Calculated ionisation energy, electron affinity, layer spacing and band gap of sheets that contain sulfur

Below are the ionisation energy, electron affinity, layer spacing and band gap of 10 sheets that contain sulfur. All values come from PBE+D3(BJ) calculations run in the unnamed code.

| crystal | form | ionisation energy (eV) | electron affinity (eV) | layer spacing (Å) | band gap (eV) |
|---|---|---|---|---|---|
| ZrSeS | 2 layers | 5.7 | 5.343 | 5.950 | 0.4 |
| Sb2TeSeS | 2 layers | 5.3 | 4.716 | 9.538 | 0.6 |
| AsPS3 | 4 layers | 5.6 | 3.931 | 4.716 | 1.7 |
| HfSeS | 3 layers | 5.7 | 5.090 | 5.941 | 0.6 |
| WS2 | turned 180°, S over W | 5.3 | 3.914 | 6.087 | 1.4 |
| MoS2 | 2 layers | 5.4 | 4.222 | 6.022 | 1.2 |
| ZnGa2S4 | 2 layers | 5.3 | 4.137 | 12.113 | 1.1 |
| HfS2 | 3 layers | 6.3 | 5.218 | 5.772 | 1.1 |
| Cu2WS4 | 4 layers | 5.7 | 4.279 | 5.080 | 1.4 |
| InS | 5 layers | 5.6 | 4.250 | 4.102 | 1.3 |

Across the table, the electron affinity tends to be smaller in crystals whose band gap is larger. The tendency does not hold for Cu2WS4 and ZnGa2S4. Although the band gap of Cu2WS4, 1.4 eV, is larger than that of ZnGa2S4, 1.1 eV, its electron affinity of 4.279 eV is larger than the 4.137 eV of ZnGa2S4.